Calculations with LDA, carried out in the unnamed code, gave the mean nearest-neighbour distance and surface energy of 8 films that contain palladium shown in the table.

```
crystal	crystal structure	film	mean nearest-neighbour distance (Å)	surface energy (J/m²)
Co2Ni2Pd(110)	I4mm	7.1 Å	2.3643	2.6
Co3Pd2PtO6(100)	C2/m	19.0 Å	1.8597	2.5
PdPtSi2(010)	Pmc2_1	11.9 Å	2.3777	2.4
NiPdSi2(010)	P2_1/m	8.4 Å	2.2625	2.0
ThPd2Si2(100)	I4/mmm	10.4 Å	2.5249	1.9
Pd2Si(10-10)	P-62m	11.1 Å	2.3883	1.9
NiPdGe2(010)	Pmc2_1	17.8 Å	2.3691	1.8
LaPd2As2(100)	I4/mmm	6.4 Å	2.5821	1.3
```

- On the whole, the mean nearest-neighbour distance and the surface energy moved in opposite directions: crystals whose mean nearest-neighbour distance was larger mostly had a lower surface energy.
- An exception was ThPd2Si2(100), whose mean nearest-neighbour distance of 2.5249 Å exceeded the 2.3691 Å of NiPdGe2(010), while its surface energy of 1.9 J/m² was higher than the 1.8 J/m² of NiPdGe2(010).
- The surface energy ranged from 1.3 J/m² for LaPd2As2(100) to 2.6 J/m² for Co2Ni2Pd(110).
- A similar mean nearest-neighbour distance did not imply a similar surface energy: Co2Ni2Pd(110) (2.3643 Å) and NiPdGe2(010) (2.3691 Å) had values of surface energy of 2.6 J/m² and 1.8 J/m², respectively.